The table below lists band gap, formation energy and volume per atom for 14 crystals that contain potassium, calculated with PBEsol in GPAW.

| crystal | structure | band gap (eV) | formation energy (eV/atom) | volume per atom (Å³) |
|---|---|---|---|---|
| KTi2BiO6 | P4/mmm | 1.9 | −2.446 | 11.8 |
| K2TaNbO6 | Pmm2 | 2.0 | −2.667 | 12.7 |
| KLaTiO4 | P4/nmm | 2.4 | −3.055 | 14.0 |
| KSnH3 | cubic perovskite | 0.0 | 0.041 | 15.7 |
| K2GaCuCl6 | Fm-3m | 0.0 | −1.362 | 22.8 |
| KNa2PS4 | I-42m | 2.4 | −0.942 | 24.5 |
| K2WCl6 | Fm-3m | 0.0 | −1.389 | 24.9 |
| KBiS2 | R-3m | 1.4 | −0.838 | 26.5 |
| KNaLi2Te2 | Pccm | 2.3 | −1.015 | 26.8 |
| K3Li3AsP | R3m | 1.1 | −0.448 | 26.9 |
| RbKS3 | Cmc2_1 | 1.3 | −0.844 | 27.4 |
| K2Na3CuSb2 | R3m | 0.7 | −0.351 | 29.0 |
| KCdSb | P4/nmm | 0.0 | −0.393 | 30.9 |
| KAlTe2 | I4/mcm | 1.6 | −0.757 | 31.1 |

Of all entries, KSnH3 has the highest formation energy (0.041 eV/atom) and KLaTiO4 the lowest (−3.055 eV/atom). A larger volume per atom mostly goes together with a higher formation energy in this table.

Against the tendency, RbKS3 shows a larger volume per atom than KSnH3 (27.4 Å³ against 15.7 Å³) together with a lower formation energy (−0.844 eV/atom against 0.041 eV/atom). For the 3 entries that contain oxygen, the mean formation energy comes to −2.723 eV/atom. The rest of the table averages −0.754 eV/atom.